Calculated minimum direct gaps of crystals of space group P3m1

This table covers 13 crystals of space group P3m1. Its columns give the minimum direct gaps, computed with WC using Quantum ESPRESSO 7.5. The geometries were fixed in advance. They had been relaxed with r2SCAN. Keep in mind that the mean atomic mass is not computed. It is fixed by the formula.

| crystal | mean atomic mass (u) | minimum direct gap (eV) |
|---|---|---|
| Mg4SiGeO8 | 23.28 | 3.990 |
| Al2InBN4 | 29.45 | 1.177 |
| ScAlInN3 | 38.13 | 0.967 |
| GaAlP2 | 39.66 | 1.500 |
| AlGaInN3 | 42.26 | 0.789 |
| MgCdS2 | 50.21 | 1.790 |
| AlGa4InP6 | 50.54 | 0.911 |
| BaTiS3 | 56.28 | 0.815 |
| Zn5HgS6 | 59.99 | 0.814 |
| GaAlAs2 | 61.64 | 0.660 |
| BeCd2SeS2 | 62.82 | 0.774 |
| Mg2Cd4Se3S3 | 69.28 | 0.878 |
| Cd5HgS6 | 79.58 | 0.496 |

In the table, Mg4SiGeO8 has the largest minimum direct gap. That value is 3.990 eV. At the other end sits Cd5HgS6, with 0.496 eV. Put the mean atomic mass next to the minimum direct gap. Where the mean atomic mass is higher, the minimum direct gap is mostly smaller. Not every pair follows this. For MgCdS2, the mean atomic mass is 50.21 u, above the 38.13 u of ScAlInN3. But the minimum direct gap of MgCdS2 is 1.790 eV, which is larger than the 0.967 eV of ScAlInN3. The same thing happens with Mg2Cd4Se3S3 and AlGaInN3. Mg2Cd4Se3S3 has a mean atomic mass of 69.28 u, and AlGaInN3 has 42.26 u. That gives Mg2Cd4Se3S3 the higher mean atomic mass. But in minimum direct gap it is 0.878 eV against 0.789 eV, so Mg2Cd4Se3S3's minimum direct gap is larger. 3 of the crystals contain magnesium. Their average minimum direct gap comes to 2.219 eV. The other crystals average 0.890 eV.